GPAW was used to calculate the band gap and effective electron mass of 12 crystals that contain tellurium with GLLB-SC, and the results were entered in the table. Structural relaxation had been carried out earlier with a different method, rev-vdW-DF2.

```
crystal            band gap (eV)  electron mass (mₑ)
GeBiSb3Te7 (P3m1)          0.435               0.134
Mo2Te3Se (P-6m2)           0.568               0.670
ZnPbTe2 (P3m1)             0.585               0.330
MoTeSe (P-3m1)             0.776               0.595
W4Te7Se (P3m1)             0.855               0.503
WMoTe3S (Pm)               0.876               0.635
Ge4TeSeS2 (Pc)             0.967               0.326
Ge4TeSe2S (Cm)             1.070               0.255
MoTeSe (P6_3mc)            1.089               0.541
W3MoTe8 (P-6m2)            1.089               0.476
WTe2 (P6_3/mmc)            1.150               0.430
MoTeSe (C2/m)              1.163               0.576
```

No clear relation between the band gap and the effective electron mass appeared in this table. Whether every one of these crystals can be made was not shown by these calculations. Some of them exist only on paper.